## A table of longitudinal speed of sound, Young's modulus and transverse speed of sound for crystals of four elements

Below are 11 crystals of four elements with their longitudinal speed of sound, Young's modulus and transverse speed of sound, calculated with PET-OMat-S+D3(BJ) using UPET.

| crystal | structure | longitudinal speed of sound (km/s) | Young's modulus (GPa) | transverse speed of sound (km/s) |
|---|---|---|---|---|
| MgZnCd2Te4 | P3m1 | 3.318 | 35 | 1.57 |
| Al3In2SbAs4 | R3m | 4.632 | 77 | 2.54 |
| Al4GaSb4As | Cm | 4.687 | 78 | 2.63 |
| AlGa2In2P5 | C2 | 5.570 | 100 | 3.09 |
| AlGaInP3 | Cm | 5.838 | 104 | 3.25 |
| Li2ZrWO6 | R3 | 6.183 | 192 | 3.62 |
| Li2TaSbO6 | R3 | 6.676 | 262 | 4.08 |
| Sc3GaIn2N6 | C2 | 7.380 | 281 | 4.23 |
| ScAlIn2N4 | P2/m | 7.259 | 282 | 4.11 |
| Sc6Ga2InN9 | P-31m | 8.056 | 284 | 4.55 |
| YSc2InN4 | P2/m | 7.635 | 292 | 4.49 |

By Young's modulus, YSc2InN4 comes out on top with 292 GPa and MgZnCd2Te4 at the bottom with 35 GPa. There is a clear tendency here. Where the longitudinal speed of sound is higher, the Young's modulus is usually higher too. Sc3GaIn2N6 and ScAlIn2N4 go against this. Sc3GaIn2N6 has the higher longitudinal speed of sound (7.380 km/s against 7.259 km/s), yet its Young's modulus is lower (281 GPa against 282 GPa). In the table, 4 crystals contain scandium. Their mean Young's modulus is 285 GPa, compared with 121 GPa for the rest.